Below are the density of states at the Fermi level and formation energy of 6 crystals of space group Amm2. The values come from PBE calculations done in GPAW, not from measurement. Keep in mind that the mean atomic mass comes from the formula alone, not from the calculations.

```json
[
  {"crystal": "Hf3CoNi2P3", "mean atomic mass (u)": 89.4, "DOS at the Fermi level (states/eV per atom)": 0.57, "formation energy (eV/atom)": -1.0191},
  {"crystal": "ZrTiSi4", "mean atomic mass (u)": 41.9, "DOS at the Fermi level (states/eV per atom)": 0.20, "formation energy (eV/atom)": -0.6057},
  {"crystal": "CaZrSi2", "mean atomic mass (u)": 46.9, "DOS at the Fermi level (states/eV per atom)": 0.47, "formation energy (eV/atom)": -0.5704},
  {"crystal": "Mn3CoNi2P3", "mean atomic mass (u)": 48.2, "DOS at the Fermi level (states/eV per atom)": 0.47, "formation energy (eV/atom)": -0.5683},
  {"crystal": "CoNi2Cu3P3", "mean atomic mass (u)": 51.1, "DOS at the Fermi level (states/eV per atom)": 0.53, "formation energy (eV/atom)": -0.2506},
  {"crystal": "FeCu2Sn", "mean atomic mass (u)": 75.4, "DOS at the Fermi level (states/eV per atom)": 0.58, "formation energy (eV/atom)": 0.0945}
]
```

The density of states at the Fermi level and the mean atomic mass broadly follow each other in this table: where one is higher, the other is mostly higher. Compare FeCu2Sn and Hf3CoNi2P3: FeCu2Sn has a higher density of states at the Fermi level, 0.58 states/eV per atom against 0.57 states/eV per atom, and still its mean atomic mass of 75.4 u is lower than the 89.4 u of Hf3CoNi2P3.